### Computed formation energy, minimum direct gap, maximum zone-centre phonon frequency without LO shift and minimum optical phonon frequency for crystals that contain tantalum

For 8 crystals that contain tantalum I ran PBEsol calculations in SIESTA to get the formation energy, minimum direct gap, maximum zone-centre phonon frequency without LO shift and minimum optical phonon frequency. The values are in the table.

```
crystal     structure  formation energy (eV/atom)  minimum direct gap (eV)  max. phonon at Γ, no LO shift (cm⁻¹)  min. optical phonon at Γ (cm⁻¹)
LiTaSe3           R3c                       -0.78                    0.795                                332.67                               44
NaTaO2       P6_3/mmc                       -2.40                    1.355                                667.84                               60
K2TaNbO6       P4/mmm                       -2.77                    1.847                                832.81                             -150
Ba2TaBiO6         R-3                       -2.70                    2.538                                767.52                               22
Li2MgTa2O7     I4/mmm                       -2.70                    2.645                                862.86                             -177
YTaO4            Cmmm                       -3.30                    2.646                                808.03                             -107
Sr2ScTaO6         R-3                       -3.46                    3.534                                838.88                              -31
Ba2LaTaO6         R-3                       -3.31                    3.723                                782.81                               35
```

The minimum optical phonon frequency and the maximum zone-centre phonon frequency without LO shift tend to move in opposite directions in this table, although a few rows break the pattern. NaTaO2 and LiTaSe3 do not fit the trend: minimum optical phonon frequency 60 cm⁻¹ against 44 cm⁻¹, yet maximum zone-centre phonon frequency without LO shift 667.84 cm⁻¹ against 332.67 cm⁻¹, so the maximum zone-centre phonon frequency without LO shift of NaTaO2 is higher. The maximum zone-centre phonon frequency without LO shift of Li2MgTa2O7, 862.86 cm⁻¹, is the highest maximum zone-centre phonon frequency without LO shift here, while that of LiTaSe3, 332.67 cm⁻¹, is the lowest maximum zone-centre phonon frequency without LO shift. A note on the phonon frequencies: I list imaginary frequencies as negative numbers. Where one appears, the structure is not stable in this form.